Elastic constant C33 and mean nearest-neighbour distance calculated for crystals of space group P4/mmm

Listed below are 16 crystals of space group P4/mmm together with their elastic constant C33 and mean nearest-neighbour distance. These quantities were computed at the MEAM level, and LAMMPS was used for all calculations.

```
crystal    C33 (GPa)  mean nearest-neighbour distance (Å)
Mn4Co3Ni       194.7                               2.4558
Mn2FeNi        195.8                               2.4789
Mn3Co2Ni       199.1                               2.4574
Fe3Co2Ni       222.2                               2.4658
Fe7Co4Ni3      223.0                               2.4627
MnFeCo2        240.9                               2.4468
Fe2Co3Ni5      252.5                               2.4527
MnCoNi6        255.2                               2.4969
Mn2FeCo9       264.4                               2.5007
MnFeCo6        266.6                               2.5010
MnFe2Ni9       269.8                               2.5078
MnFe2Co9       270.2                               2.5072
MnFe3Ni12      273.8                               2.5087
FeCo2Ni        293.0                               2.4987
MnFe2Ni3       296.1                               2.4953
Co5Pd          313.5                               2.5132
```

On the whole, crystals with a higher elastic constant C33 are found to have a larger mean nearest-neighbour distance. This tendency does not hold for Fe2Co3Ni5 and Mn2FeNi. Although Fe2Co3Ni5 has the higher elastic constant C33 of the two (252.5 GPa against 195.8 GPa), its mean nearest-neighbour distance, 2.4527 Å, is smaller than that of Mn2FeNi, 2.4789 Å. The trend is not followed by MnFe2Ni3 and MnFeCo6 either. With 296.1 GPa, MnFe2Ni3 has the higher elastic constant C33 of the two (compared with 266.6 GPa for MnFeCo6), but its mean nearest-neighbour distance of 2.4953 Å is smaller than that of MnFeCo6, 2.5010 Å.